Here are 12 crystals that contain nickel. For each I give the density and product of resistivity and mean free path as I calculated them at the PBE level with VASP.

```
crystal   structure  density (g/cm³)  resistivity × mean free path (×10⁻¹⁶ Ω m²)
AlCoNiRu      F-43m             8.28                                      11.667
NiS       NiAs type             5.64                                      11.301
ZnNi3C        Pm-3m             7.83                                      11.035
NiCuSn       I4/mmm             8.79                                      10.248
AlNiCu3         R3m             7.40                                       8.813
TiAlNiCu       P4mm             6.10                                       8.453
FeNi2Rh        P3m1             9.41                                       7.514
FeCo2Ni      P4/mmm             8.71                                       6.772
CoNiPd         P3m1             9.85                                       6.154
NiPt           R-3m            15.53                                       5.732
Ni2Pt          Immm            13.70                                       5.368
NiRhRu         P3m1            11.12                                       4.761
```

Where the density is higher, the product of resistivity and mean free path is mostly smaller. An exception I noticed is AlCoNiRu: its density of 8.28 g/cm³ is above the 6.10 g/cm³ of TiAlNiCu, but its product of resistivity and mean free path, 11.667 ×10⁻¹⁶ Ω m², is larger than the 8.453 ×10⁻¹⁶ Ω m² I get for TiAlNiCu. The spread in density is set by NiPt, at 15.53 g/cm³, and NiS, at 5.64 g/cm³. For the 3 crystals that contain aluminium I get a mean density of 7.26 g/cm³, against 10.06 g/cm³ for all the others. NiCuSn and FeCo2Ni have nearly the same density (8.79 g/cm³ and 8.71 g/cm³), but their products of resistivity and mean free path differ clearly: 10.248 ×10⁻¹⁶ Ω m² and 6.772 ×10⁻¹⁶ Ω m².